Minimum direct gap, ionisation energy and electron affinity of films with (11-20) faces

The table lists minimum direct gap, ionisation energy and electron affinity for 7 films with (11-20) faces. All values were calculated with PBE+D3 in CP2K. Before these calculations, all structures had been relaxed with r2SCAN.

| crystal | crystal structure | film | minimum direct gap (eV) | ionisation energy (eV) | electron affinity (eV) |
|---|---|---|---|---|---|
| SrZn2N2(11-20) | P-3m1 | 3.6 Å | 0.47 | 3.1 | 2.62 |
| Si2GeSn(11-20) | R3m | 6.2 Å, H-capped | 1.62 | 4.8 | 3.16 |
| KHgAs(11-20) | P6_3/mmc | 6.8 Å | 0.17 | 3.8 | 3.62 |
| Al2InSb3(11-20) | P3m1 | 8.9 Å | 1.18 | 4.8 | 3.95 |
| MgZnO2(11-20) | R-3m | 7.5 Å | 0.82 | 4.8 | 4.06 |
| ZnHgTeSe(11-20) | R3m | 8.6 Å | 0.98 | 5.3 | 4.30 |
| AlSb(11-20) | wurtzite | 6.5 Å | 0.99 | 5.0 | 4.41 |

For ionisation energy, the top value is 5.3 eV, for ZnHgTeSe(11-20). The bottom value is 3.1 eV, for SrZn2N2(11-20). A larger electron affinity mostly goes with a higher ionisation energy in this table. KHgAs(11-20) goes against this: its electron affinity is larger than that of Si2GeSn(11-20) (3.62 eV against 3.16 eV), yet its ionisation energy is lower (3.8 eV against 4.8 eV).